# Silicon-doped crystals compared by change in volume per atom and density of states near the Fermi level

The table below lists the change in volume per atom and density of states near the Fermi level of 17 silicon-doped crystals. All values were calculated with r2SCAN in the unnamed code.

```
crystal     crystal structure                      defect  change in volume (%)  DOS within 0.4 eV of the Fermi level (states/eV per atom)
TaNbP2                     Cm  Si-doped, cell of 36 atoms                 0.342                                                        0.3
Mo2C                    P-31m  Si-doped, cell of 27 atoms                 3.342                                                        0.6
FeNi3              Cu3Au type  Si-doped, cell of 32 atoms                 0.249                                                        0.7
Zr5Ge3               P6_3/mcm  Si-doped, cell of 32 atoms                -0.237                                                        0.5
Zr2CN                    R-3m  Si-doped, cell of 32 atoms                 2.992                                                        0.3
Fe3Ge                   Fm-3m  Si-doped, cell of 32 atoms                -1.043                                                        0.8
Cu3SbSe4                I-42m  Si-doped, cell of 32 atoms                -2.564                                                        0.3
ZrCo6Ge6               P6/mmm  Si-doped, cell of 39 atoms                -0.500                                                        0.6
Hf2Ti4C3N3                 Cm  Si-doped, cell of 24 atoms                 4.647                                                        0.3
InAs                rock salt  Si-doped, cell of 32 atoms                -0.072                                                        0.5
TiAlCo2               Heusler  Si-doped, cell of 32 atoms                -0.527                                                        0.3
InAgS2                   P3m1  Si-doped, cell of 36 atoms                -1.270                                                        0.1
GaMo2C               P6_3/mmc  Si-doped, cell of 32 atoms                -0.416                                                        0.5
Al2NiRu               Heusler  Si-doped, cell of 32 atoms                -0.420                                                        0.4
AlRu                CsCl type  Si-doped, cell of 32 atoms                -0.564                                                        0.7
AlP                 NiAs type  Si-doped, cell of 48 atoms                 0.561                                                        0.2
RuO2                 P4_2/mnm  Si-doped, cell of 24 atoms                 5.079                                                        0.6
```

The change in volume per atom is largest for Si-doped RuO2 (5.079 %) and smallest for Si-doped Cu3SbSe4 (-2.564 %). We see no clear trend connecting the change in volume per atom to the density of states near the Fermi level here. The 4 crystals that contain carbon have a mean change in volume per atom of 2.641 %, compared with -0.074 % for the others.